Properties of crystals that contain silver: density, mean nearest-neighbour distance and maximum zone-centre phonon frequency without LO shift

Calculations with PBEsol in the unnamed plane-wave code supplied the density, mean nearest-neighbour distance and maximum zone-centre phonon frequency without LO shift shown below for 16 crystals that contain silver.

```
crystal,density (g/cm³),mean nearest-neighbour distance (Å),"max. phonon at Γ, no LO shift (cm⁻¹)"
ZnAgPt2 (Pmmm),15.7,2.7051,202.5
CuAgRhIr (P3m1),13.8,2.6435,242.5
CoCuAg2 (C2/m),10.1,2.6751,236.0
ZnNiAg2 (P4/mmm),9.9,2.7152,214.5
In3NiAg (P3m1),8.7,2.6879,205.7
In3Ni2Ag (Cmmm),8.6,2.6437,236.3
AlCu2Ag (F-43m),8.1,2.5959,263.2
ZnAgN (P6_3/mmc),7.9,2.2266,432.8
MgAg (CsCl type),6.2,2.8444,208.5
AgBiF4 (Cmmm),6.0,2.2811,426.2
MgAgN (P6_3/mmc),5.8,2.2859,583.3
ZnGaAgSe3 (Cm),5.6,2.4379,262.2
CdAgAuSiS4 (I-4),5.6,2.2818,485.8
SrAgAs (P4_2/mmc),4.9,2.6436,306.9
AlAgS2 (P3m1),4.6,2.3974,445.2
Na4AgBr2F3 (Immm),3.8,2.4526,289.2
```

- The maximum zone-centre phonon frequency without LO shift is highest for MgAgN and lowest for ZnAgPt2, the two values being 583.3 cm⁻¹ and 202.5 cm⁻¹.
- Crystals with a larger mean nearest-neighbour distance tend to have a lower maximum zone-centre phonon frequency without LO shift, although the relation is not strict.
- One exception is MgAgN: its mean nearest-neighbour distance of 2.2859 Å is larger than the 2.2266 Å of ZnAgN, but its maximum zone-centre phonon frequency without LO shift, 583.3 cm⁻¹, is higher than that of ZnAgN, 432.8 cm⁻¹.